Defect formation energy and outward shift of the neighbours in a set of point defects in crystals that contain copper

The following table covers 18 point defects in crystals that contain copper. Their defect formation energy and outward shift of the neighbours are not measured values but results of PET-MAD-S 1.6 calculations that I carried out with UPET.

| crystal | crystal structure | defect | defect formation energy (eV) | mean outward shift of neighbours (Å) |
|---|---|---|---|---|
| LiIn2CuTe4 | I-4 | In-on-Li antisite, +2% biaxial strain in the (001) plane, cell of 32 atoms | 2.08 | 0.108 |
| Al3InCu2 | Fmm2 | In-on-Al antisite (7-fold site), cell of 36 atoms | 0.40 | 0.085 |
| Al4CuRu | R-3m | Ru vacancy, cell of 23 atoms | 1.76 | 0.044 |
| BaGaCuP2 | I-4m2 | Cu vacancy, cell of 24 atoms | 0.30 | 0.044 |
| Cu3TeS3Cl | Cm | Cu vacancy (site 1 of 2), +0.5% biaxial strain in the (11-20) plane, cell of 31 atoms | 0.53 | 0.028 |
| Cu3Au | Cu3Au type | Cu vacancy, cell of 31 atoms | 0.84 | -0.017 |
| Ca2Al7Cu | P4mm | Ca vacancy (next to 16 Al), cell of 39 atoms | 2.69 | -0.025 |
| Cu | hcp | Cu vacancy, cell of 35 atoms | 1.18 | -0.025 |
| CuIr | WC type | Ir vacancy, cell of 35 atoms | 1.66 | -0.028 |
| AlCu | C2/m | Cu vacancy (site 3 of 3), cell of 29 atoms | 1.01 | -0.038 |
| YCu5 | P6/mmm | Y vacancy, cell of 35 atoms | 2.08 | -0.040 |
| Al5Cu4Ag | C2/m | Cu vacancy (12-fold site), cell of 29 atoms | 0.81 | -0.044 |
| CuPt | R-3m | Pt vacancy, cell of 31 atoms | 2.14 | -0.052 |
| Cu4Pt | Immm | Pt vacancy, cell of 34 atoms | 1.09 | -0.055 |
| Cu8Sb3As | P4mm | As-on-Sb antisite (site 3 of 3), cell of 24 atoms | -0.10 | -0.065 |
| Cu2ZnSnSe4 | I-4 | Cu vacancy (site 1 of 2), cell of 31 atoms | 0.37 | -0.084 |
| Mg3Cu3As4 | P-43m | Mg vacancy, cell of 39 atoms | 1.96 | -0.243 |
| LaCuSb2 | P4/nmm | Cu-on-Sb antisite (4-fold site), cell of 32 atoms | 1.96 | -0.258 |

Of the crystals in the table, the Ca vacancy in Ca2Al7Cu has the highest defect formation energy (2.69 eV) and the As-on-Sb antisite in Cu8Sb3As the lowest (-0.10 eV). In this table, the outward shift of the neighbours and the defect formation energy show no clear relation to each other.